# Calculated band gap, effective electron mass and effective hole mass of crystals that contain germanium

In the table that follows, each of 18 crystals that contain germanium is listed with its band gap, effective electron mass and effective hole mass, as calculated in GPAW with r2SCAN+D3(BJ).

```
crystal	band gap (eV)	electron mass (mₑ)	hole mass (mₑ)
Ge2H2O3 (R-3)	4.93	0.867	2.41
Ge3Bi2O9 (P6_3/m)	3.64	0.894	1.45
Ge3Sb2O9 (P6_3/m)	3.60	1.025	1.52
GeO2 (rutile)	2.43	0.257	1.29
GeSeS (Pc)	1.86	0.629	0.55
GeSiC2 (P-6m2)	1.79	0.453	0.54
CuGeH12N2O6 (P-1)	1.63	3.384	2.13
Si3GeS8 (I-42m)	1.60	0.586	0.93
GeP (C2/m)	0.67	0.403	0.34
GeSn2Se6 (P-31m)	0.63	0.332	0.40
GeBiTe3 (R-3)	0.63	0.119	0.50
GeSn2Se5S (Cm)	0.63	0.365	0.85
Ge2SnPb3P6 (P31m)	0.61	0.326	0.43
GeSnSe2S2 (Pm)	0.57	0.455	0.56
CsGeI2Br (P4/mmm)	0.49	0.085	0.05
GeSnSe2S2 (C2/m)	0.46	0.450	0.47
KGeI3 (cubic perovskite)	0.42	0.075	0.04
GeSnSe3S (P3m1)	0.34	0.372	0.45
```

The band gap ranges from 0.34 eV for GeSnSe3S up to 4.93 eV for Ge2H2O3. There is a general tendency for the band gap to be larger in crystals whose effective hole mass is larger, even if not every pair follows it.

A case that runs against it is GeSnSe2S2 (Pm), whose effective hole mass of 0.56 mₑ exceeds the 0.34 mₑ of GeP, while its band gap of 0.57 eV is smaller than the value for GeP, 0.67 eV. Once more the tendency fails for CuGeH12N2O6 and GeO2. Of the two, CuGeH12N2O6 shows the larger effective hole mass, 2.13 mₑ against 1.29 mₑ, but CuGeH12N2O6's band gap of 1.63 eV is smaller than the value of 2.43 eV obtained for GeO2. Taking the 5 crystals that contain oxygen as one group, we find a mean band gap of 3.25 eV, and for all other crystals 0.82 eV.